**Crystals of space group R-3 that contain oxygen, calculated net spin moments per atom**

This table holds calculated net spin moments per atom for 7 crystals of space group R-3 that contain oxygen. The method was LDA, and the program was VASP 6.6.1. Structures come from an earlier relaxation with PBE. The mean atomic mass was not computed in these runs. It is set by the composition. Some of these crystals exist only on paper. Whether all of them can be made is not shown by calculations like these.

| crystal | mean atomic mass (u) | net moment per atom (μB) |
|---|---|---|
| TiCoO3 | 31.0 | 0.60 |
| VMnB2O6 | 22.3 | 0.60 |
| IrMo3O8 | 50.7 | 0.26 |
| K2LiOs2O6 | 51.1 | 0.09 |
| Rb2LiOs2O6 | 59.5 | 0.09 |
| Na2LiOs2O6 | 48.1 | 0.04 |
| Cs2LiOs2O6 | 68.1 | 0.03 |

A higher mean atomic mass usually goes with a smaller net spin moment per atom in this table. The trend fails for K2LiOs2O6 against Na2LiOs2O6. Mean atomic mass: 51.1 u and 48.1 u. Net spin moment per atom: 0.09 μB and 0.04 μB. The net spin moment per atom of K2LiOs2O6 is larger despite the higher mean atomic mass.